## Point defects in crystals that contain iron: maximum atomic spin moment and maximum shift of a host atom

Each row is one of 14 point defects in crystals that contain iron. The columns give the maximum atomic spin moment and maximum shift of a host atom. These are calculated values, obtained with PBE in Quantum ESPRESSO.

```
crystal,crystal structure,defect,max. spin moment of an atom (μB),max. shift of a host atom (Å)
Fe2Co21B6,Fm-3m,"B vacancy, cell of 28 atoms",2.858,0.06
Fe6NiPt,P4/mmm,"Fe vacancy (next to 8 Fe), cell of 31 atoms",2.947,0.09
LaFeSi,P4/nmm,"Si vacancy, cell of 23 atoms",0.149,0.11
Fe3Pd,Cu3Au type,"Pd vacancy, cell of 31 atoms",2.837,0.07
VFeCoSi,F-43m,"Co-on-Fe antisite, cell of 32 atoms",1.171,0.02
FeNi,R-3m,"Fe-on-Ni antisite, cell of 32 atoms",2.672,0.02
FeS2,Pa-3,"Fe-on-S antisite, cell of 24 atoms",1.910,0.03
FeCo,CsCl type,"Co-on-Fe antisite, cell of 32 atoms",2.865,0.03
Mn2FeIr,Heusler,"Ir vacancy, cell of 31 atoms",2.954,0.15
Fe7Co,Im-3m,"Fe vacancy (next to 8 Fe), cell of 31 atoms",2.683,0.09
ZrFe2PbO6,R3,"Pb-on-Fe antisite (site 2 of 2), cell of 30 atoms",3.625,0.45
BiFeO3,R3c,"Fe vacancy, cell of 29 atoms",3.548,0.29
FeAl2O4,spinel,"Fe vacancy, cell of 27 atoms",3.531,0.09
LiFePHO5,P-1,"O vacancy (site 1 of 5), cell of 35 atoms",3.845,1.23
```

Of the crystals listed, 4 contain oxygen. On average their maximum shift of a host atom is 0.52 Å. The other crystals average 0.07 Å. As a rule of thumb, a larger maximum atomic spin moment comes with a larger maximum shift of a host atom in this table. Some crystals do not follow it. One exception is the Co-on-Fe antisite in FeCo. It has a larger maximum atomic spin moment than the Si vacancy in LaFeSi (2.865 μB against 0.149 μB), but its maximum shift of a host atom is smaller (0.03 Å against 0.11 Å).